Computed band gaps for crystals that contain oxygen

The table gives the band gaps calculated for 14 crystals that contain oxygen. The calculations were performed with VASP at the PBE level. Prior to these calculations, all structures were relaxed at the r2SCAN level. The mean atomic mass in the table is not a result of the calculations but follows directly from the chemical formula. As is common for PBE, the calculated band gaps tend to be smaller than the measured ones.

| crystal | structure | band gap (eV) | mean atomic mass (u) |
|---|---|---|---|
| HfO2 | Pbca | 4.0 | 70.16 |
| IrWO5 | Amm2 | 0.0 | 65.15 |
| HfWO5 | Pm | 0.7 | 63.19 |
| In2CdSnO6 | P-6m2 | 0.0 | 55.68 |
| TaSbO5 | Cmmm | 0.5 | 54.67 |
| TaNbO5 | Cmmm | 1.3 | 50.55 |
| HfNb3O8 | Imm2 | 0.0 | 48.77 |
| CdHClO | P6_3mc | 2.5 | 41.22 |
| ZrHfTiSiO8 | P2 | 2.7 | 39.47 |
| SiGeSn2O8 | Pm | 1.7 | 38.84 |
| GeO2 | rutile | 1.8 | 34.88 |
| K2TiMoO6 | P4/mmm | 0.0 | 31.80 |
| K2O | antifluorite | 1.9 | 31.40 |
| Li2NbVO6 | P4/m | 0.7 | 25.37 |

No clear relation between the mean atomic mass and the band gap is apparent in this table.